Poisson's ratio, Young's modulus, elastic constant C12 and density across crystals of space group R3m that contain selenium

Using the unnamed code with r2SCAN, we computed the Poisson's ratio, Young's modulus, elastic constant C12 and density of 10 crystals of space group R3m that contain selenium. The table summarizes the results.

| crystal | Poisson's ratio | Young's modulus (GPa) | C12 (GPa) | density (g/cm³) |
|---|---|---|---|---|
| CaInAsSe | 0.4254 | 19 | 31.72 | 4.0 |
| Hg2TeSe | 0.3646 | 36 | 34.72 | 7.8 |
| Cd2TeSe | 0.3539 | 39 | 34.63 | 5.6 |
| Pb4TeSe3 | 0.2954 | 42 | 23.57 | 7.9 |
| MgGaInSe4 | 0.3072 | 46 | 36.07 | 4.8 |
| Pb4Te3Se | 0.2561 | 52 | 18.78 | 7.8 |
| MnInAsSe | 0.3297 | 57 | 43.18 | 4.9 |
| MgInAsSe | 0.3133 | 59 | 39.01 | 4.4 |
| Zn2TeSe | 0.2917 | 70 | 37.18 | 5.5 |
| ZnAlPSe | 0.2756 | 104 | 50.08 | 3.9 |

As the elastic constant C12 rises, the Young's modulus mostly rises too, though not in every case. Despite an elastic constant C12 of 34.72 GPa, higher than the 18.78 GPa of Pb4Te3Se, Hg2TeSe has a Young's modulus of 36 GPa, which is lower than the 52 GPa of Pb4Te3Se. Here too the tendency fails, for MnInAsSe and Zn2TeSe. MnInAsSe has the higher elastic constant C12 (43.18 GPa against 37.18 GPa), and still its Young's modulus is lower (57 GPa against 70 GPa for Zn2TeSe).